Lattice parameter a and density of states near the Fermi level were calculated for 12 crystals of space group Pmmm that contain carbon with PBEsol in Quantum ESPRESSO and are collected below.

```
crystal      a (Å)  DOS within 0.2 eV of the Fermi level (states/eV per atom)
Zr4CN3       3.242                                                       0.31
TaNb3C4      3.144                                                       0.34
Ta3WC4       3.117                                                       0.35
Ta3VC4       3.097                                                       0.39
Ti4CN3       2.989                                                       0.39
Nb4CN3       3.103                                                       0.47
TiVC2        2.840                                                       0.54
Nb4P3C       3.392                                                       0.57
V4CN3        2.888                                                       0.74
Nb4As3C      3.405                                                       0.76
Cr4CN3       2.870                                                       0.80
Fe3Co3Pb2C2  3.847                                                       1.06
```

Fe3Co3Pb2C2 has the largest lattice parameter a in the table, 3.847 Å. TiVC2 has the smallest, 2.840 Å. In this set, lattice parameter a does not follow density of states near the Fermi level in any clear way.